# Tantalum-doped crystals, calculated change in volume per atom and substitution energy

Below are change in volume per atom and substitution energy of 11 tantalum-doped crystals. We calculated them with VASP at the r2SCAN+D3(BJ) level.

| crystal | crystal structure | defect | change in volume (%) | substitution energy (eV) |
|---|---|---|---|---|
| WMoTe2SeS | Cm | Ta-doped, cell of 24 atoms | 0.459 | -0.25 |
| HfTe2 | CdI2 type | Ta-doped, cell of 27 atoms | -1.792 | 2.09 |
| WMoSeS3 | P3m1 | Ta-doped, cell of 24 atoms | 0.498 | -0.77 |
| ZrHfTeS3 | P3m1 | Ta-doped, cell of 24 atoms | -1.942 | 2.63 |
| TiS2 | CdI2 type | Ta-doped, cell of 27 atoms | 0.284 | 0.81 |
| TiTe2 | CdI2 type | Ta-doped, cell of 27 atoms | 0.293 | 1.33 |
| SnS2 | CdI2 type | Ta-doped, cell of 27 atoms | -0.465 | -1.20 |
| WMoTeSe3 | P3m1 | Ta-doped, cell of 24 atoms | 0.682 | -0.70 |
| GeSeS | P3m1 | Ta-doped, cell of 27 atoms | 2.635 | -2.39 |
| WMoSe4 | P-6m2 | Ta-doped, cell of 24 atoms | 0.591 | -0.82 |
| WMo3Se2S6 | Cm | Ta-doped, cell of 24 atoms | 0.474 | -0.50 |

Where the substitution energy is higher, the change in volume per atom is usually smaller. Ta-doped WMo3Se2S6 breaks the pattern when set beside Ta-doped SnS2. Its substitution energy is higher (-0.50 eV against -1.20 eV). Its change in volume per atom, however, is larger (0.474 % against -0.465 %). The largest change in volume per atom in the table belongs to Ta-doped GeSeS, at 2.635 %. The smallest belongs to Ta-doped ZrHfTeS3, at -1.942 %.